Calculated values of maximum shift of a host atom, density of states near the Fermi level and outward shift of the neighbours follow for 8 point defects in crystals that contain aluminium. Method: LDA. Program: Quantum ESPRESSO 7.5.

```
crystal	crystal structure	defect	max. shift of a host atom (Å)	DOS within 0.4 eV of the Fermi level (states/eV per atom)	mean outward shift of neighbours (Å)
Ti4AlInC2	P-6m2	In vacancy, cell of 31 atoms	0.0	0.49	0.003
ScAl3	Cu3Au type	Sc vacancy, cell of 31 atoms	0.1	0.34	-0.063
TiAlMoC	P-6m2	Ti vacancy, cell of 31 atoms	0.1	0.51	-0.016
Al2Cu3Ru3	R-3m	Ru-on-Cu antisite (next to 2 Cu and 6 Ru), cell of 32 atoms	0.1	0.71	0.042
Al4Ni2AgRu	P4/mmm	Ag vacancy, cell of 31 atoms	0.1	0.45	-0.134
Al2Ga2PN3	Pmm2	N vacancy (site 2 of 3), cell of 31 atoms	0.2	0.11	-0.046
Zr2AlC	P6_3/mmc	Zr vacancy, cell of 31 atoms	0.2	0.54	0.134
BaAl4	I4/mmm	Al vacancy (5-fold site), +1.5% biaxial strain in the (001) plane, cell of 24 atoms	0.2	0.35	-0.165
```

The trend is positive. Crystals whose outward shift of the neighbours is larger usually show a higher density of states near the Fermi level. Compare the N vacancy in Al2Ga2PN3 and the Ag vacancy in Al4Ni2AgRu. Outward shift of the neighbours: −0.046 Å and −0.134 Å. Density of states near the Fermi level: 0.11 states/eV per atom and 0.45 states/eV per atom. So the N vacancy in Al2Ga2PN3 has the larger outward shift of the neighbours but the lower density of states near the Fermi level.